For 14 crystals that contain hafnium, VASP 6.6.1 calculations at the r2SCAN level give the volume per atom, density and density of states near the Fermi level shown below. The column of mean atomic mass follows directly from each formula.

```
crystal              volume per atom (Å³)  density (g/cm³)  mean atomic mass (u)  DOS within 0.2 eV of the Fermi level (states/eV per atom)
HfWN (P31m)                          13.4             15.5                 125.4                                                       0.28
Hf4CN3 (C2/m)                        11.7             13.6                  96.0                                                       0.25
HfC2 (P6/mmm)                         9.6             11.7                  67.5                                                       0.26
HfNiIrSi2 (Cccm)                     14.4             11.2                  97.1                                                       0.38
HfTiIr2Si4 (Pm)                      14.7             10.2                  90.4                                                       0.49
HfTiNbN3 (P3m1)                      10.6              9.4                  60.2                                                       0.37
HfTiC2 (R-3m)                        11.3              9.2                  62.6                                                       0.13
Hf3Ge2PbC2 (Cmm2)                    21.8              8.7                 114.0                                                       0.54
HfTi2IrSi4 (Pm)                      15.0              8.0                  72.3                                                       0.46
HfTiSi2 (P2_1/m)                     15.9              7.4                  70.6                                                       0.25
HfWS4 (P-4m2)                        18.6              7.3                  81.8                                                       0.73
Ca3Hf3Cd2C2 (P-4m2)                  21.2              7.1                  90.5                                                       0.76
Sc3Hf (P-6m2)                        24.1              5.4                  78.3                                                       1.73
HfSnS4 (Cmmm)                        22.8              5.2                  70.9                                                       0.03
```

A higher density tends to go with a smaller volume per atom. Against this tendency, the density of HfWN exceeds that of HfTiNbN3 (15.5 g/cm³ against 9.4 g/cm³), while its volume per atom is larger: 13.4 Å³ against 10.6 Å³. Although HfWN has the larger volume per atom, it is denser than HfTiNbN3. Its atoms are heavier on average, at 125.4 u compared with 60.2 u, and since density is mean atomic mass over volume per atom, this decides it. The density is highest for HfWN, at 15.5 g/cm³, and lowest for HfSnS4, at 5.2 g/cm³.